Calculated elastic constant C12, volume per atom and minimum optical phonon frequency of crystals of three elements

Using UPET 0.3.1 and PET-OMat-S, we calculated the elastic constant C12, volume per atom and minimum optical phonon frequency for 12 crystals of three elements, and the table shows the results.

```
crystal       structure  C12 (GPa)  volume per atom (Å³)  min. optical phonon at Γ (cm⁻¹)
ZrRuSi2          P4/mmm     180.44                  15.2                           −91.23
NbIn2Ni9         P4/mmm     137.72                  12.8                            85.78
TiTaAl2          I4/mmm     129.93                  16.4                           112.50
Co7Au2Sn3          P3m1     113.54                  14.8                            38.29
FePd4Pt3         I4/mmm      92.96                  15.1                            56.38
ThPtPb            P-62m      80.06                  24.9                            22.58
Co2SeS            P-6m2      76.44                  13.7                            82.47
HfVSi      half-Heusler      73.64                  19.0                           153.34
ThSbTe           P4/nmm      65.86                  30.2                            53.88
NdMo6Te8            R-3      36.04                  25.4                            33.02
Ni2HgSe3          P-3m1      34.05                  19.8                            49.89
Li2IBr           P4/mmm       7.55                  24.3                           −90.99
```

Look down the table and a trend appears: crystals whose elastic constant C12 is higher usually have a volume per atom that is smaller. The trend does not hold for TiTaAl2 and Co2SeS. With 129.93 GPa against 76.44 GPa, TiTaAl2 is the one whose elastic constant C12 is higher, but its volume per atom is larger (16.4 Å³ against 13.7 Å³). A further case involves ThSbTe and Li2IBr: although ThSbTe has the higher elastic constant C12, 65.86 GPa to the 7.55 GPa of Li2IBr, the volume per atom of ThSbTe is larger, 30.2 Å³ against 24.3 Å³. No crystal in the table exceeds the elastic constant C12 of ZrRuSi2, at 180.44 GPa, and none falls below that of Li2IBr, at 7.55 GPa.

Imaginary phonon frequencies are written as negative values in the table below. Any such value is a sign that the structure cannot stay stable in this form.